**Computed effective electron mass and minimum direct gap of crystals of space group Fm-3m that contain fluorine**

We calculated the effective electron mass and minimum direct gap of 8 crystals of space group Fm-3m that contain fluorine. The method was r2SCAN, and the program was GPAW 26.7.0. The results are in the table. We did not relax the structures here. That had been done earlier with PBE. The mean atomic mass in the table followed directly from each formula.

| crystal | electron mass (mₑ) | minimum direct gap (eV) | mean atomic mass (u) |
|---|---|---|---|
| Cs2NaYF6 | 0.47 | 7.8 | 49.2 |
| Cs2NaLaF6 | 0.47 | 7.5 | 54.2 |
| Na2NiF6 | 1.95 | 2.3 | 24.3 |
| Rb2NiF6 | 3.86 | 2.5 | 38.2 |
| Cs2NaInF6 | 0.59 | 6.1 | 51.8 |
| K2NiF6 | 3.00 | 2.4 | 27.9 |
| Cs2NaBiF6 | 4.21 | 5.6 | 61.2 |
| Cs2NiF6 | 5.39 | 2.5 | 48.7 |

Of all the crystals, Cs2NaYF6 reached the largest minimum direct gap: 7.8 eV. Na2NiF6 had the smallest minimum direct gap: 2.3 eV. Mean atomic mass and minimum direct gap tended to rise together. A higher mean atomic mass usually came with a larger minimum direct gap. Compare Cs2NaBiF6 with Cs2NaYF6. The mean atomic mass of Cs2NaBiF6 was 61.2 u, that of Cs2NaYF6 was 49.2 u. The minimum direct gap came to 5.6 eV and 7.8 eV. So the minimum direct gap of Cs2NaBiF6 was smaller, against the tendency. The mean minimum direct gap was 2.4 eV for the 4 crystals that contain nickel. It was 6.8 eV for all other crystals.